Crystals of space group I-42m and their calculated effective hole mass, band gap, formation energy and mean nearest-neighbour distance

In this experiment the effective hole mass, band gap, formation energy and mean nearest-neighbour distance of 9 crystals of space group I-42m were computed with PBEsol, and VASP was used for all runs. The table collects the results.

| crystal | hole mass (mₑ) | band gap (eV) | formation energy (eV/atom) | mean nearest-neighbour distance (Å) |
|---|---|---|---|---|
| KTl2AsO4 | 0.41 | 0.56 | −1.2402 | 2.0945 |
| Hf3TiS8 | 0.48 | 0.62 | −1.3078 | 2.4191 |
| Al2CuAgS4 | 0.54 | 1.30 | −0.7702 | 2.3016 |
| Mg2GaCuS4 | 0.78 | 1.61 | −0.9928 | 2.3291 |
| BaHfAl2O6 | 0.96 | 3.40 | −3.0220 | 2.0157 |
| KYSn2O6 | 1.18 | 1.68 | −2.1741 | 2.1507 |
| NaLaZr2O6 | 1.20 | 3.72 | −3.2648 | 2.1747 |
| CaLi2SiO4 | 2.20 | 5.33 | −2.7789 | 1.8168 |
| Na2CaSiO4 | 3.69 | 3.79 | −2.4874 | 1.8933 |

As a rule, where the effective hole mass is larger, the band gap is larger too. The effective hole mass of KYSn2O6 is larger than that of BaHfAl2O6, 1.18 mₑ compared with 0.96 mₑ, and still its band gap is smaller: 1.68 eV for KYSn2O6, 3.40 eV for BaHfAl2O6. For the 3 crystals that contain sulfur, the band gap averages 1.18 eV. The others average 3.08 eV. The largest band gap in this set belongs to CaLi2SiO4 (5.33 eV) and the smallest to KTl2AsO4 (0.56 eV). The band gaps here were obtained with PBEsol, which usually gives smaller values than measurement.